Crystals with the bcc structure and their elastic constant C44 and lattice parameter a

For this table we took 11 crystals with the bcc structure and ran PET-MAD-S 1.6 calculations in UPET to get their elastic constant C44 and lattice parameter a.

\begin{tabular}{lrr}
\hline
crystal & C44 (GPa) & a (Å) \\
\hline
Cs & 1 & 6.172 \\
Rb & 2 & 5.722 \\
In & 4 & 3.753 \\
Ca & 19 & 4.407 \\
Zr & 32 & 3.592 \\
Ta & 48 & 3.310 \\
Au & 51 & 3.291 \\
Ag & 55 & 3.274 \\
Pd & 102 & 3.111 \\
Mo & 102 & 3.162 \\
W & 122 & 3.171 \\
\hline
\end{tabular}

We saw elastic constant C44 run against lattice parameter a in the main, so that a larger lattice parameter a usually went with a lower elastic constant C44. An exception we marked was W. Its lattice parameter a of 3.171 Å was larger than the 3.111 Å of Pd, but its elastic constant C44 of 122 GPa came out higher than the 102 GPa of Pd. Of all the crystals, W had the highest elastic constant C44, 122 GPa, and Cs had the lowest elastic constant C44, 1 GPa.